The entries in the table are the elastic constant C33, transverse speed of sound and formation energy of 9 crystals of three elements, computed with MACE-MPA-0 in MACE.

| crystal | structure | C33 (GPa) | transverse speed of sound (km/s) | formation energy (eV/atom) |
|---|---|---|---|---|
| Mg4Ta2Se9 | P-3c1 | 85.8 | 1.68 | -0.89 |
| Zr2W3N5 | R-3m | 249.0 | 2.05 | -0.67 |
| TaPdSi | P-62m | 304.8 | 2.75 | -0.57 |
| CoRuSi2 | P4/mmm | 429.4 | 3.38 | -0.51 |
| Pt3Ir5Si4 | P3m1 | 166.2 | 2.02 | -0.45 |
| KMn2As2 | I4/mmm | 52.6 | 2.15 | -0.35 |
| VSi4C5 | R3m | 360.9 | 5.59 | -0.17 |
| Hf2VCo | P4/mmm | 221.6 | 2.21 | -0.14 |
| Co4AgPd3 | R-3m | 297.2 | 2.66 | 0.21 |

The elastic constant C33 ranges from 52.6 GPa for KMn2As2 to 429.4 GPa for CoRuSi2. The elastic constant C33 and the transverse speed of sound go roughly hand in hand: a higher elastic constant C33 usually comes with a higher transverse speed of sound. Pt3Ir5Si4 and KMn2As2 show that the rule can fail. The elastic constant C33 is higher for Pt3Ir5Si4 (166.2 GPa) than for KMn2As2 (52.6 GPa), whereas the transverse speed of sound is lower for Pt3Ir5Si4 (2.02 km/s) than for KMn2As2 (2.15 km/s).